### Crystals that contain barium, calculated transverse speed of sound and band gap

Below are calculated values of the transverse speed of sound and band gap for 9 crystals that contain barium. The method throughout was r2SCAN, run in the unnamed code.

```
crystal                    transverse speed of sound (km/s)  band gap (eV)
BaSrTi2O6 (Fm-3m)                                       4.6          2.214
BaNbO3 (cubic perovskite)                               3.8          0.000
Ba2TaAlO6 (Fm-3m)                                       3.7          4.137
BaTaAlPbO6 (F-43m)                                      3.4          3.876
Ba2NbRuO6 (Fm-3m)                                       3.3          0.000
Ba2AlOsS6 (Fm-3m)                                       2.6          0.000
BaSrLi2Bi2 (P-3m1)                                      2.1          0.899
BaNa2CdSb2 (Pmc2_1)                                     1.7          0.412
Ba2NaCu2AgO4 (P-1)                                      1.6          1.992
```

Band gap and transverse speed of sound do not appear to be connected in any clear way across these crystals. The 3 crystals that contain aluminium have a mean band gap of 2.671 eV, against 0.919 eV for the others.